Calculated basal-plane phonon-limited resistivity at 300 K and elastic constant C12 for crystals that contain tantalum

We use the unnamed code with r2SCAN to calculate the basal-plane phonon-limited resistivity at 300 K and elastic constant C12 of 10 crystals that contain tantalum. The table shows the results.

| crystal | structure | basal-plane phonon-limited resistivity at 300 K (μΩ cm) | C12 (GPa) |
|---|---|---|---|
| Ta2VN3 | P-62m | 20.1 | 229 |
| TaW2C3 | P-6m2 | 20.4 | 226 |
| TaW2Mo | P4/mmm | 4.1 | 224 |
| TaN | P-62m | 11.0 | 218 |
| TaW2N3 | P-62m | 25.5 | 207 |
| Ta2CuW | P4/mmm | 35.7 | 205 |
| TaNb2CN2 | P-6m2 | 14.5 | 202 |
| TaMo2N3 | P-62m | 28.8 | 184 |
| TiTaW2 | P4/mmm | 14.3 | 178 |
| TaMo2 | I4/mmm | 3.9 | 153 |

At 229 GPa, the elastic constant C12 of Ta2VN3 is the highest elastic constant C12 in the table. The lowest elastic constant C12 belongs to TaMo2, with 153 GPa. Sorting the crystals by elastic constant C12 does not bring the basal-plane phonon-limited resistivity at 300 K into any clear order.

If we split the table, the 3 crystals that contain molybdenum reach a mean elastic constant C12 of 187 GPa, and the rest reach 209 GPa. Ta2CuW and TaNb2CN2 have nearly the same elastic constant C12 (205 GPa and 202 GPa), but their basal-plane phonon-limited resistivities at 300 K differ clearly (35.7 μΩ cm and 14.5 μΩ cm).